The following table holds density, volume per atom and effective electron mass of 18 crystals that contain lithium, as computed with r2SCAN in the unnamed plane-wave code. The mean atomic mass follows from the formula of each crystal and is no output of the calculations.

\begin{tabular}{lrrrrr}
\hline
crystal & structure & mean atomic mass (u) & density (g/cm³) & volume per atom (Å³) & electron mass (mₑ) \\
\hline
NaLiH4Cl2O2 & Cmcm & 13.7 & 1.82 & 12.5 & 0.465 \\
Na3LiH8Cl4O4 & C2/m & 14.5 & 1.83 & 13.1 & 0.460 \\
NaLiS2 & P3m1 & 23.5 & 2.01 & 19.4 & 0.523 \\
KLi7O4 & P-43m & 12.6 & 2.12 & 9.9 & 0.610 \\
LiMg2GaS4 & I-42m & 31.7 & 2.45 & 21.5 & 0.335 \\
Li2SiO3 & Cmc2\_1 & 15.0 & 2.55 & 9.8 & 0.556 \\
NaLiSe2 & P-3m1 & 47.0 & 3.46 & 22.6 & 0.315 \\
K2LiSbI6 & Fm-3m & 96.8 & 3.83 & 42.0 & 0.362 \\
NaLiGa2Se4 & C222\_1 & 60.7 & 3.90 & 25.9 & 0.294 \\
NaLiNb2O6 & C2/c & 31.2 & 3.94 & 13.1 & 3.420 \\
CsLiZnF4 & P4/mmm & 40.2 & 4.13 & 16.1 & 0.546 \\
Cs2LiSbI6 & Fm-3m & 115.6 & 4.43 & 43.3 & 0.364 \\
LiInTe2 & P3m1 & 94.2 & 5.22 & 30.0 & 0.363 \\
Li2TaNbO6 & R-3 & 38.4 & 6.02 & 10.6 & 0.655 \\
LiTa2AgSe6 & R3 & 95.1 & 6.94 & 22.8 & 0.511 \\
LiSn2BiO6 & R3 & 54.9 & 7.26 & 12.6 & 0.761 \\
BaLiLuTeO6 & F-43m & 54.3 & 7.41 & 12.2 & 0.383 \\
CsLiTa2O6 & Fm-3m & 59.8 & 7.59 & 13.1 & 0.429 \\
\hline
\end{tabular}

Among these crystals, NaLiNb2O6 shows the largest effective electron mass (3.420 mₑ), while NaLiGa2Se4 shows the smallest (0.294 mₑ). The table shows the volume per atom mostly running against the effective electron mass: larger effective electron mass, smaller volume per atom. Not every pair follows the pattern. For CsLiZnF4 and BaLiLuTeO6, the effective electron masses are 0.546 mₑ and 0.383 mₑ, so CsLiZnF4 has the larger effective electron mass, yet the volumes per atom are 16.1 Å³ and 12.2 Å³, and the volume per atom of CsLiZnF4 is the larger one.